I used SevenNet 0.13.0 with SevenNet-0 to calculate the elastic constant C12 and shear modulus of 17 crystals that contain silver, and the table lists the results.

| crystal | C12 (GPa) | shear modulus (GPa) |
|---|---|---|
| K2CoAgF6 (Fm-3m) | 28.1 | 10 |
| CuAgCl2 (P3m1) | 34.2 | 7 |
| YAgF4 (R-3m) | 60.7 | 21 |
| Cd4Ag5 (I4/mmm) | 63.5 | 13 |
| InAg2Au (P3m1) | 63.7 | 9 |
| AgSbF4 (R-3m) | 63.8 | 18 |
| Al5CuAg (P-6m2) | 70.0 | 21 |
| ScAlAg2O4 (P-3m1) | 77.2 | 40 |
| InNi2AgBi (P3m1) | 80.0 | 19 |
| AlAgO2 (R-3m) | 83.1 | 51 |
| InAg5AsO6 (P312) | 91.9 | 29 |
| Zr6Ga2Ag (P-62m) | 95.8 | 11 |
| AlCoAg (P3m1) | 121.6 | 25 |
| NbVAg2O6 (Fm-3m) | 127.8 | 55 |
| Cu3AgPt (R3m) | 135.0 | 39 |
| Al4AgRhRu2 (R-3m) | 148.5 | 42 |
| AgPt2Ru (P3m1) | 196.6 | 37 |

The elastic constant C12 ranges from 28.1 GPa for K2CoAgF6 to 196.6 GPa for AgPt2Ru. The table shows a general trend of higher elastic constants C12 in crystals with higher shear moduli. The tendency does not hold for YAgF4 and Zr6Ga2Ag. The shear modulus is 21 GPa for YAgF4 and 11 GPa for Zr6Ga2Ag, so it is higher for YAgF4, whereas the elastic constant C12 of YAgF4 (60.7 GPa) is lower than that of Zr6Ga2Ag (95.8 GPa). Of the crystals in the table, 3 contain fluorine. Their mean elastic constant C12 is 50.9 GPa, compared with 99.2 GPa for the remaining ones.

Calculations of this kind do not show whether all of these crystals can be made, and some of them exist only on paper.